## C-axis product of resistivity and mean free path and degree of spin polarisation near the Fermi level of crystals of space group P3m1

For 11 crystals of space group P3m1 the table gives c-axis product of resistivity and mean free path and degree of spin polarisation near the Fermi level. The numbers were calculated with PBE, run in VASP.

| crystal | c-axis product of resistivity and mean free path (×10⁻¹⁶ Ω m²) | degree of spin polarisation (%) |
|---|---|---|
| HfCrWC3 | 21.8 | 17.6 |
| MnFe2Co | 7.4 | 3.1 |
| NiCu2Pt | 11.2 | 53.5 |
| FeNi2Pt | 17.3 | 67.8 |
| TiCrC | 20.1 | 16.0 |
| TiVCN | 12.3 | 18.0 |
| CrWN2 | 19.8 | 46.4 |
| CoNiSi | 18.1 | 10.0 |
| MnFe2Ni | 8.7 | 7.8 |
| FeNi | 12.0 | 60.9 |
| CoNiPd | 9.4 | 72.9 |

Plot c-axis product of resistivity and mean free path against degree of spin polarisation near the Fermi level for this set and you get a scatter without an obvious trend.